**Computed bulk modulus, transverse speed of sound and shear modulus across crystals of four elements**

The values below are bulk modulus, transverse speed of sound and shear modulus of 16 crystals of four elements, computed with PET-OMAD-S as implemented in UPET.

| crystal | bulk modulus (GPa) | transverse speed of sound (km/s) | shear modulus (GPa) |
|---|---|---|---|
| Sc3AlBN5 (Cm) | 180.66 | 5.1 | 100.14 |
| YSc3InN5 (Imm2) | 184.76 | 4.7 | 123.73 |
| Hf2TiCN2 (Imm2) | 238.57 | 3.9 | 167.14 |
| Li2ZrMoO6 (R3) | 100.57 | 3.7 | 64.86 |
| TaNb2WO8 (Cmm2) | 250.21 | 3.5 | 101.37 |
| Li4Zn4AsP3 (P-43m) | 64.94 | 3.5 | 49.86 |
| CaZnC2O6 (R-3) | 97.37 | 3.3 | 38.03 |
| Ti3MoSi2Ge2 (Pmm2) | 143.51 | 3.2 | 63.41 |
| CaMg2BiN (P4/mmm) | 70.61 | 3.1 | 54.26 |
| Hf2SiGeS2 (P-4m2) | 134.25 | 3.0 | 80.44 |
| NbZn2BiN4 (Pm) | 131.04 | 2.6 | 53.96 |
| ScZnAlPd (F-43m) | 112.46 | 2.4 | 35.86 |
| LiMgPdSn (F-43m) | 77.30 | 2.3 | 34.65 |
| Al2GaInSb4 (P-42m) | 48.72 | 2.3 | 26.24 |
| CdPbSeS (R3m) | 62.61 | 1.8 | 24.87 |
| NbAg3TeS3 (R3m) | 27.29 | 1.7 | 13.51 |

The shear modulus generally follows the transverse speed of sound: a higher transverse speed of sound mostly comes with a higher shear modulus. Against this tendency, Li4Zn4AsP3 combines a higher transverse speed of sound than Hf2SiGeS2 (3.5 km/s against 3.0 km/s) with a shear modulus that is lower (49.86 GPa against 80.44 GPa). Averaged over the 3 crystals that contain sulfur, the transverse speed of sound is 2.2 km/s, compared with 3.4 km/s for the rest.